Computed bulk modulus, Young's modulus and volume per atom for crystals that contain fluorine

Listed below are the bulk modulus, Young's modulus and volume per atom of 8 crystals that contain fluorine. All values were calculated with PET-OMat-S in UPET 0.3.1.

```
crystal           bulk modulus (GPa)  Young's modulus (GPa)  volume per atom (Å³)
KNaCr2F8 (Immm)                39.47                  48.80                 15.27
ZnCdF4 (I4_1/a)                73.74                  40.25                 13.19
ZnCoF4 (Cmmm)                  98.05                  91.35                 12.15
K3SeF (Pm-3m)                  21.89                  35.05                 27.71
FeCuPt2F12 (P-1)               27.73                  46.04                 13.53
CsF (rock salt)                21.10                  25.86                 28.62
Ba2CrCuF8 (Fmmm)               53.45                  38.55                 17.40
FeNiF4 (Cmmm)                 100.12                  99.33                 12.16
```

Crystals with a larger volume per atom tend to have a lower Young's modulus. Against this tendency, KNaCr2F8 has a larger volume per atom than ZnCdF4 (15.27 Å³ and 13.19 Å³) and still a higher Young's modulus (48.80 GPa and 40.25 GPa). FeNiF4 has the highest Young's modulus in the table (99.33 GPa), and CsF has the lowest Young's modulus (25.86 GPa).